## Density of states near the Fermi level and net spin moment per atom computed for a set of films with (010) faces

For this entry we calculated the density of states near the Fermi level and net spin moment per atom of 13 films with (010) faces, using PBEsol as implemented in the unnamed plane-wave code.

```
crystal          crystal structure                     film  DOS within 0.2 eV of the Fermi level (states/eV per atom)  net moment per atom (μB)
TiVO4(010)                      Pc                   13.7 Å                                                        0.3                      0.17
ZrVSe4(010)                     Pc                   19.0 Å                                                        0.4                      0.17
CrW2MoN4(010)                   Cm                    5.7 Å                                                        0.5                      0.03
HfVO4(010)                    Cmmm                   13.2 Å                                                        0.5                      0.17
FeNiB2(010)                   Amm2                    8.6 Å                                                        0.6                      0.25
Fe2Sb3As(010)                    –  13 Å, As at the surface                                                        0.6                      0.19
Fe2Ni3PdB3(010)                  –   8 Å, Pd at the surface                                                        0.7                      0.44
CoCu5Pt(010)                    Cm                    3.9 Å                                                        0.8                      0.30
Fe2Co(010)                    Fmmm                    6.0 Å                                                        0.9                      2.35
NiCu2Pt(010)                    Cm                    7.9 Å                                                        1.0                      0.16
CoCuAg2(010)                  C2/m                    5.4 Å                                                        1.0                      0.44
MnW(010)                      Cmm2                    4.2 Å                                                        1.3                      0.78
MnFeCo(010)                      –   8 Å, Mn at the surface                                                        1.3                      2.30
```

No crystal in the table has a net spin moment per atom above that of Fe2Co(010) (2.35 μB) or below that of CrW2MoN4(010) (0.03 μB). On the whole, the density of states near the Fermi level goes up as the net spin moment per atom goes up. Expect some exceptions. Take FeNiB2(010) (net spin moment per atom 0.25 μB, density of states near the Fermi level 0.6 states/eV per atom) and NiCu2Pt(010) (net spin moment per atom 0.16 μB, density of states near the Fermi level 1.0 states/eV per atom). The first has the larger net spin moment per atom, but its density of states near the Fermi level is lower, which goes against the trend.